# Table of band gap and effective electron mass for crystals of space group Cc

Calculations with PBEsol in VASP 6.6.1 gave the band gap and effective electron mass of 16 crystals of space group Cc, which are listed in the table.

| crystal | band gap (eV) | electron mass (mₑ) |
|---|---|---|
| MgZn3Se4 | 1.497 | 0.12 |
| GaInTeS2 | 1.598 | 0.22 |
| GaBTeO2 | 0.984 | 0.23 |
| RbAlPBr | 1.967 | 0.29 |
| BaGa2O4 | 3.010 | 0.36 |
| GaSbSe3 | 0.846 | 0.39 |
| Si5GeP8 | 0.531 | 0.41 |
| InSbSe3 | 0.650 | 0.53 |
| LiNbSO2 | 0.712 | 0.60 |
| YAlGaN3 | 2.315 | 0.63 |
| AgHgAsS3 | 1.091 | 0.65 |
| LiAgCO3 | 2.052 | 0.67 |
| BaB2S4 | 2.529 | 1.14 |
| Na3BSe2S | 2.137 | 1.27 |
| TaCu3As2I2 | 0.431 | 1.28 |
| Hf2SiN4 | 2.215 | 1.30 |

Of all entries, Hf2SiN4 had the largest effective electron mass, at 1.30 mₑ, and MgZn3Se4 the smallest, at 0.12 mₑ. The effective electron mass and the band gap showed no clear relation in this table. The effective electron mass was about the same for TaCu3As2I2 (1.28 mₑ) and Hf2SiN4 (1.30 mₑ), while the band gap was not: 0.431 eV for TaCu3As2I2, 2.215 eV for Hf2SiN4. The 5 crystals that contain gallium had a mean effective electron mass of 0.37 mₑ, the others one of 0.75 mₑ.